I calculated the minimum direct gaps of 12 crystals that contain silicon with PBE, using Quantum ESPRESSO, and put the results in the table below. Before these calculations, the geometries had already been relaxed with PBEsol. The average atomic mass is fixed by the formula, so it doesn't depend on the calculations.

| crystal | minimum direct gap (eV) | mean atomic mass (u) |
|---|---|---|
| SiSn (P6_3/mmc) | 0.3 | 73.4 |
| ZrSi2O6 (C222) | 5.3 | 27.0 |
| SiC (P6_3/mmc) | 2.6 | 20.0 |
| LuYSi2O7 (C2) | 5.0 | 39.3 |
| SnSiO4 (P2) | 2.8 | 35.1 |
| SiGeSnO6 (P2) | 3.0 | 35.0 |
| Si2GeSnO8 (C2/m) | 2.6 | 31.3 |
| Si3GeO8 (Pmmm) | 4.0 | 23.7 |
| SiSnC2 (P3m1) | 2.1 | 42.7 |
| ZnSiO3 (R32) | 3.7 | 28.3 |
| SiGe (R3) | 0.4 | 50.4 |
| SiPbC2 (P3m1) | 0.5 | 64.8 |

I get the largest minimum direct gap for ZrSi2O6, 5.3 eV, and the smallest minimum direct gap for SiSn, 0.3 eV. The minimum direct gap and the mean atomic mass run against each other fairly well: a larger minimum direct gap mostly means a lower mean atomic mass, with some exceptions. One case that doesn't fit is LuYSi2O7 compared with SiC. The minimum direct gap of LuYSi2O7 is 5.0 eV and that of SiC is 2.6 eV, but the mean atomic mass of LuYSi2O7 (39.3 u) is higher than the 20.0 u of SiC. Averaged over the 7 crystals that contain oxygen, the minimum direct gap is 3.8 eV. For the rest it is 1.2 eV.